## Calculated formation energy, lattice parameter a and effective electron mass of crystals of space group R-3

The formation energy, lattice parameter a and effective electron mass of 6 crystals of space group R-3 were calculated with PBE+D3 by means of CP2K. The values are reported in the table below.

| crystal | formation energy (eV/atom) | a (Å) | electron mass (mₑ) |
|---|---|---|---|
| NaBiO3 | -1.1764 | 5.71 | 0.347 |
| SrSbSe3 | -0.7862 | 7.31 | 0.766 |
| TeSO6 | -0.4980 | 4.74 | 0.475 |
| Ga2InBiO6 | -1.5574 | 5.42 | 0.749 |
| LiBiO3 | -1.2043 | 5.54 | 0.332 |
| La2AlGaO6 | -3.0050 | 5.49 | 1.151 |

The lattice parameter a ranges from 4.74 Å for TeSO6 to 7.31 Å for SrSbSe3. The lattice parameter a and the formation energy do not appear to be related in any clear way for the crystals listed here. Although LiBiO3 and La2AlGaO6 hardly differ in the lattice parameter a, at 5.54 Å and 5.49 Å, a clear difference is seen in the formation energy, at -1.2043 eV/atom and -3.0050 eV/atom.